Using VASP and r2SCAN, we determined the work function, surface energy and density of states near the Fermi level of 8 films with (100) faces that contain nickel. The table summarizes these results.

\begin{tabular}{lrrrrr}
\hline
crystal & crystal structure & film & work function (eV) & surface energy (J/m²) & DOS within 0.2 eV of the Fermi level (states/eV per atom) \\
\hline
NiPdSi2(100) & P2\_1 & 9.0 Å & 4.99 & 0.84 & 0.3 \\
ZnAl4Ni(100) & I422 & 9.1 Å & 4.23 & 1.19 & 0.4 \\
ThNi(100) & Pnma & 20.8 Å & 2.62 & 1.52 & 0.9 \\
NiSi(100) & Pmmn & 7.4 Å & 4.96 & 1.66 & 0.5 \\
NiPtSi2(100) & Pmn2\_1 & 5.2 Å & 4.76 & 1.71 & 0.4 \\
NbNi3(100) & Pmmn & 6.3 Å & 4.73 & 2.33 & 0.5 \\
VNi2(100) & Immm & 6.2 Å & 4.40 & 2.85 & 1.1 \\
Ni4Mo(100) & I4/m & 11.3 Å & 4.75 & 3.00 & 0.9 \\
\hline
\end{tabular}

- The extremes of the surface energy were 3.00 J/m² for Ni4Mo(100) and 0.84 J/m² for NiPdSi2(100).
- Across the table, the surface energy and the density of states near the Fermi level mostly increased together.
- The comparison of NiPtSi2(100) with ThNi(100) ran counter to this: a surface energy of 1.71 J/m² against 1.52 J/m² came with a density of states near the Fermi level of 0.4 states/eV per atom against 0.9 states/eV per atom, so the density of states near the Fermi level of NiPtSi2(100) was lower.